Computed electron affinity, minimum direct gap and ionisation energy for films that contain magnesium

For 13 films that contain magnesium, the electron affinity, minimum direct gap and ionisation energy have been calculated with PBE, using VASP. The results are collected in the table below. Prior to these calculations, the crystal structures had been relaxed with PBEsol.

```
crystal             crystal structure                     film  electron affinity (eV)  minimum direct gap (eV)  ionisation energy (eV)
MgGeN2(11-20)                    R-3m                    7.4 Å                     3.9                     0.33                     4.3
MgSnS2(001)                         –  10 Å, Sn at the surface                     3.6                     0.68                     4.2
MgZnCdO3(010)                      Cm                   10.0 Å                     4.3                     1.36                     5.6
MgCd4Te2Se3(11-20)                R3m                    8.8 Å                     4.0                     1.57                     5.6
MgZnPI(11-20)                    P3m1                    6.4 Å                     3.5                     1.70                     5.2
Mg2ZnCdO4(11-20)                 P3m1                    6.6 Å                     3.9                     1.79                     5.7
MgO(110)                            –  10 Å, Mg at the surface                     2.5                     2.08                     4.6
MgGeO3(001)                      C2/c                   10.2 Å                     3.8                     2.52                     6.3
MgSiN2(110)                     I-42d                   11.4 Å                     2.6                     2.85                     5.3
Mg2ZnO3(001)                   I4/mmm                    6.3 Å                     2.4                     3.10                     4.5
Mg2As2O7(110)                    C2/m                    5.1 Å                     4.2                     3.42                     7.7
Mg3H2Cl4(100)                       –   7 Å, Cl at the surface                     2.9                     4.52                     7.4
Mg2P2O7(110)                     C2/m                   15.0 Å                     2.3                     5.05                     7.3
```

A larger minimum direct gap is, for the most part, accompanied by a higher ionisation energy. The comparison of Mg2ZnO3(001) with MgZnCdO3(010) runs against this tendency. Although the minimum direct gap of Mg2ZnO3(001) is larger, at 3.10 eV compared with 1.36 eV, its ionisation energy of 4.5 eV is lower than the 5.6 eV of MgZnCdO3(010). A further exception is found for MgO(110) and MgCd4Te2Se3(11-20). The minimum direct gap of MgO(110) is larger (2.08 eV against 1.57 eV), yet its ionisation energy is lower than that of MgCd4Te2Se3(11-20) (4.6 eV against 5.6 eV). The highest ionisation energy in the table belongs to Mg2As2O7(110) (7.7 eV), the lowest to MgSnS2(001) (4.2 eV).